**Table of band gaps for crystals that contain oxygen**

The band gaps in this table were calculated for 8 crystals that contain oxygen with PBEsol. The calculations were run in GPAW with local orbitals. All structures used here had first been relaxed with LDA. The mean atomic mass is included for comparison. It follows from the formula and was not calculated.

| crystal | structure | band gap (eV) | mean atomic mass (u) |
|---|---|---|---|
| Si2GeO6 | C222 | 4.8 | 25.0 |
| HfO2 | rutile | 3.8 | 70.2 |
| HfO2 | P4_2/mnm | 3.8 | 70.2 |
| Al2GaInO6 | R3 | 3.2 | 33.5 |
| TiO2 | P4_2/mnm | 1.8 | 26.6 |
| GeO2 | P4_2/mnm | 1.6 | 34.9 |
| GaCuO2 | P6_3/mmc | 1.1 | 41.3 |
| SnO2 | P4_2/mnm | 0.9 | 50.2 |

No clear connection between the band gap and the mean atomic mass can be seen among these crystals. Among these crystals, Si2GeO6 has the largest band gap, at 4.8 eV, and SnO2 the smallest, at 0.9 eV.